Values of elastic constant C44, minimum direct gap, elastic constant C11 and volume per atom in crystals that contain bismuth

The elastic constant C44, minimum direct gap, elastic constant C11 and volume per atom in this table rest on calculations with r2SCAN in GPAW and cover 12 crystals that contain bismuth.

```
crystal	structure	C44 (GPa)	minimum direct gap (eV)	C11 (GPa)	volume per atom (Å³)
Al2BiAs	P3m1	25.5	0.196	104.2	27.3
YPdBi	half-Heusler	44.1	0.242	139.5	24.9
Si3Bi4	P-43m	24.2	0.352	63.6	31.3
Na3BiSe4	I-43m	1.4	0.390	33.5	26.8
CsNa2Bi	Heusler	6.0	0.653	35.9	34.6
Al4Bi2SbAs	P-42m	39.9	0.798	83.2	28.9
NaLi5Bi2	P3m1	13.2	1.038	59.8	22.9
ScNiBi	half-Heusler	57.8	1.173	189.6	20.0
Cs3Bi	Fm-3m	9.8	1.194	12.4	51.5
NbFeBi	half-Heusler	44.0	1.497	298.8	18.5
Cs2AgBiBr6	Fm-3m	7.9	2.677	42.1	36.6
KMgBiH6	P3m1	6.5	3.287	19.5	16.0
```

The elastic constant C11 and the elastic constant C44 mostly rise together: a higher elastic constant C11 usually comes with a higher elastic constant C44. Against the trend, the elastic constant C44 of CsNa2Bi is lower than that of Cs3Bi, 6.0 GPa against 9.8 GPa, although its elastic constant C11 is higher, 35.9 GPa against 12.4 GPa. At 57.8 GPa, the elastic constant C44 of ScNiBi is the highest in the table. The lowest elastic constant C44 belongs to Na3BiSe4, with 1.4 GPa.